## Computed volume per atom and elastic constant C11 for crystals that contain molybdenum

The following 16 crystals that contain molybdenum are shown with volume per atom and elastic constant C11. The calculations used PBEsol and were run in Quantum ESPRESSO 7.5.

```
crystal          structure  volume per atom (Å³)  C11 (GPa)
W2MoN3               P-6m2                  10.0     673.15
Nb3MoN4              P-6m2                  10.3     615.93
TaMoN               P4/nmm                  12.1     602.15
Ti2MoCN2            I4/mmm                   9.6     583.19
Mo3Ge                Pm-3n                  14.7     471.53
TiMoN                 P3m1                  11.9     464.58
SrMoO3    cubic perovskite                  12.3     371.16
NaMoO2                R-3m                  10.2     338.45
TiTaMo2            Heusler                  15.8     309.61
HfMo2          cubic Laves                  17.5     293.04
TiTaMo                I4mm                  16.3     287.91
Al3Mo2              I4/mmm                  15.1     182.01
Al3Mo               I4/mmm                  14.8     166.18
CoMo             CsCl type                  13.0     157.96
BeMoO4                 I-4                  19.7     123.48
SrMoO4              I4_1/a                  14.3     121.00
```

At 673.15 GPa, the elastic constant C11 of W2MoN3 is the highest here. The elastic constant C11 of SrMoO4, 121.00 GPa, is the lowest. Where the volume per atom is larger, the elastic constant C11 is mostly lower.

Not every pair fits. For HfMo2 the volume per atom is 17.5 Å³, for SrMoO4 it is 14.3 Å³, so HfMo2 has the larger volume per atom. Its elastic constant C11, 293.04 GPa, is still higher than that of SrMoO4, 121.00 GPa. For volume per atom, TaMoN and SrMoO3 are close, at 12.1 Å³ and 12.3 Å³. For elastic constant C11 they are far apart, at 602.15 GPa and 371.16 GPa.